Calculated surface energy, work function and mean nearest-neighbour distance of films that contain titanium

For 9 films that contain titanium I computed surface energy, work function and mean nearest-neighbour distance at the r2SCAN level in the unnamed plane-wave code. The table gives the values.

| crystal | crystal structure | film | surface energy (J/m²) | work function (eV) | mean nearest-neighbour distance (Å) |
|---|---|---|---|---|---|
| TiNb3O8(010) | Cmmm | 6.9 Å | 0.9 | 3.974 | 1.9326 |
| ZrTi2N3(10-10) | P-3m1 | 5.3 Å | 2.8 | 4.098 | 1.9474 |
| LaTiO3(100) | Pnma | 8.4 Å | 1.3 | 2.723 | 2.0319 |
| TiTaC(11-20) | P3m1 | 9.2 Å | 3.2 | 3.369 | 2.0903 |
| Hf2TiC3(110) | I4/mmm | 11.3 Å | 1.8 | 4.194 | 2.2024 |
| TiSi(010) | Pnma | 3.6 Å | 2.0 | 4.327 | 2.4750 |
| Ti2GaPt2Sb(110) | I-42d | 4.3 Å | 1.7 | 4.199 | 2.5074 |
| TiGe2(100) | Fddd | 11.2 Å | 1.5 | 4.192 | 2.5364 |
| MgTiTlAg(110) | F-43m | 7.2 Å | 0.9 | 4.200 | 2.8255 |

I find the largest work function for TiSi(010) (4.327 eV) and the smallest for LaTiO3(100) (2.723 eV). The work function and the mean nearest-neighbour distance tend to rise together: a larger work function usually comes with a larger mean nearest-neighbour distance.

An exception is TiNb3O8(010): its work function (3.974 eV) is larger than that of LaTiO3(100) (2.723 eV), yet its mean nearest-neighbour distance (1.9326 Å) is smaller than that of LaTiO3(100) (2.0319 Å). Although the work function of Hf2TiC3(110) (4.194 eV) is close to that of MgTiTlAg(110) (4.200 eV), their mean nearest-neighbour distances differ clearly, at 2.2024 Å and 2.8255 Å.